### Minimum direct gaps for crystals that contain tellurium

Here we look at 15 crystals that contain tellurium. Their minimum direct gaps were calculated with HSE06, using PySCF 2.15.1, and are collected in the table. Before these calculations, the structures were relaxed with a different method, r2SCAN. The mean atomic mass is taken from the formula, not computed in the calculations.

| crystal | mean atomic mass (u) | minimum direct gap (eV) |
|---|---|---|
| K2Te (antifluorite) | 68.60 | 2.854 |
| AlAgTeS (Pmm2) | 73.63 | 0.533 |
| ScAgTeS (Pmm2) | 78.12 | 0.924 |
| Ge4Te2SeS (C2/m) | 82.09 | 0.392 |
| Ge3Te2Se (P-3m1) | 92.01 | 0.533 |
| ZnTe (zinc blende) | 96.49 | 2.037 |
| Cd4Te2SeS (Pmm2) | 101.98 | 1.035 |
| CdCu2GeTe4 (I-42m) | 102.82 | 0.343 |
| Cd3TeSe2 (P3m1) | 103.80 | 0.680 |
| Ge3SnTe4 (C2/m) | 105.88 | 0.470 |
| Cd2TeSe (P-4m2) | 107.85 | 1.044 |
| CdCu2SnTe4 (I-42m) | 108.58 | 0.337 |
| Cd2HgTe3 (P3m1) | 134.70 | 0.485 |
| Pb4TeSe2S (C2/m) | 143.30 | 0.811 |
| SnPb3Te4 (Cmmm) | 156.34 | 0.777 |

In this set, no crystal has a minimum direct gap above that of K2Te (2.854 eV), and none has one below that of CdCu2SnTe4 (0.337 eV). Comparing the minimum direct gap and the mean atomic mass column, we find no clear trend between them. Of the crystals in the table, 4 contain germanium. Their mean minimum direct gap is 0.434 eV, compared with 1.047 eV for all the others.